### Mean nearest-neighbour distance, density of states near the Fermi level and density in a set of crystals of space group R-3m that contain nitrogen

The table lists 14 crystals of space group R-3m that contain nitrogen. For each, it gives the mean nearest-neighbour distance, density of states near the Fermi level and density. All values were calculated with PBE in Quantum ESPRESSO.

| crystal | mean nearest-neighbour distance (Å) | DOS within 0.2 eV of the Fermi level (states/eV per atom) | density (g/cm³) |
|---|---|---|---|
| Ti2CN | 2.14 | 0.337 | 5.12 |
| ZrTi3N4 | 2.15 | 0.409 | 5.91 |
| ZrHfTi2N4 | 2.19 | 0.386 | 8.10 |
| Zr2Hf2CN3 | 2.27 | 0.301 | 10.12 |
| Zr3TiN4 | 2.25 | 0.357 | 6.81 |
| Zr2Nb3N5 | 2.23 | 0.442 | 7.82 |
| TiMoN2 | 2.12 | 0.556 | 7.26 |
| TiWN2 | 2.13 | 0.541 | 10.90 |
| Zr3Hf2N5 | 2.27 | 0.339 | 9.73 |
| ZrTi4N5 | 2.15 | 0.424 | 5.81 |
| Hf3NbN4 | 2.25 | 0.340 | 12.36 |
| Hf5C2N3 | 2.28 | 0.225 | 13.17 |
| Hf3N2 | 2.28 | 0.310 | 13.35 |
| TiSiN2 | 1.99 | 0.148 | 4.98 |

The density and the mean nearest-neighbour distance tend to rise together. A higher density usually comes with a larger mean nearest-neighbour distance. Some crystals may not follow. Not every pair fits. TiWN2 has the higher density, 10.90 g/cm³ compared with 6.81 g/cm³ for Zr3TiN4. Its mean nearest-neighbour distance, 2.13 Å, is smaller than the 2.25 Å of Zr3TiN4.

Volumes from PBE tend to be a little too large. Densities are then a little too low.